Crystals that contain aluminium and their calculated formation energy, maximum zone-centre phonon frequency without LO shift, mean nearest-neighbour distance and minimum optical phonon frequency

What follows is a table of 12 crystals that contain aluminium together with their formation energy, maximum zone-centre phonon frequency without LO shift, mean nearest-neighbour distance and minimum optical phonon frequency, each value calculated with PET-OMat-S+D3(BJ) in UPET.

| crystal | structure | formation energy (eV/atom) | max. phonon at Γ, no LO shift (cm⁻¹) | mean nearest-neighbour distance (Å) | min. optical phonon at Γ (cm⁻¹) |
|---|---|---|---|---|---|
| AlGaInSb3 | Cm | -0.04 | 321.36 | 2.688 | 28.0 |
| AlGaIn2Sb3As | Amm2 | -0.08 | 299.50 | 2.624 | 29.7 |
| Al2InSb2As | Cm | -0.12 | 342.56 | 2.567 | 49.2 |
| Al5Sb2P3 | I-4m2 | -0.31 | 430.14 | 2.442 | 52.5 |
| Al12BiSb2As3P6 | P1 | -0.33 | 426.66 | 2.413 | 36.8 |
| Al3Ga2InP6 | Pm | -0.45 | 457.31 | 2.370 | 59.0 |
| Al3Ga3AsP5 | P3m1 | -0.45 | 467.44 | 2.370 | 45.9 |
| Al2AsP | Cm | -0.49 | 435.12 | 2.384 | 69.8 |
| AlInSe3 | R3c | -0.62 | 292.32 | 2.560 | 63.5 |
| Al5AuS8 | F-43m | -1.04 | 480.08 | 2.335 | -81.2 |
| YAlInN3 | P2_1 | -1.07 | 704.77 | 2.000 | 112.5 |
| ScAlGaN3 | Imm2 | -1.18 | 643.39 | 2.068 | 138.5 |

The two properties tend to move in opposite directions: where the maximum zone-centre phonon frequency without LO shift is higher, the mean nearest-neighbour distance is usually smaller. One exception is AlGaInSb3 compared with AlInSe3. Although the maximum zone-centre phonon frequency without LO shift of AlGaInSb3 is higher, at 321.36 cm⁻¹ against 292.32 cm⁻¹, its mean nearest-neighbour distance of 2.688 Å is larger than the 2.560 Å of AlInSe3. Among all entries, AlGaInSb3 shows the largest mean nearest-neighbour distance and YAlInN3 the smallest mean nearest-neighbour distance, with values of 2.688 Å and 2.000 Å respectively. A negative value among the phonon frequencies below marks an imaginary mode, which tells us that the crystal is not stable in this form.